# Computed mean nearest-neighbour distance and maximum atomic spin moment for a set of crystals that contain manganese

Listed below are 9 crystals that contain manganese and their mean nearest-neighbour distance and maximum atomic spin moment, each computed in VASP with AM05.

```
crystal	mean nearest-neighbour distance (Å)	max. spin moment of an atom (μB)
LaMnPO (P4/nmm)	2.29	1.257
MnPtSb (half-Heusler)	2.66	3.768
MnNi2Pd3Ge3 (Amm2)	2.46	3.524
MnNi (CsCl type)	2.48	3.396
NbMnP2 (P-3m1)	2.35	1.723
Mn2Pd5Pt (P4/mmm)	2.72	3.775
MnCo2Ge (Heusler)	2.45	2.977
MnAl2FeSn2 (P-4m2)	2.56	1.747
MnNiAgGe (F-43m)	2.62	3.606
```

The smallest mean nearest-neighbour distance was calculated for LaMnPO, 2.29 Å, whereas Mn2Pd5Pt reaches the largest mean nearest-neighbour distance in the set, 2.72 Å. The mean nearest-neighbour distances roughly follow the maximum atomic spin moments, with the larger mean nearest-neighbour distances found mostly among the crystals of larger maximum atomic spin moment. Compare MnNi2Pd3Ge3 and MnAl2FeSn2: the maximum atomic spin moment is larger for MnNi2Pd3Ge3 (3.524 μB against 1.747 μB), whereas the mean nearest-neighbour distance of MnNi2Pd3Ge3 is smaller (2.46 Å against 2.56 Å). This does not follow the tendency.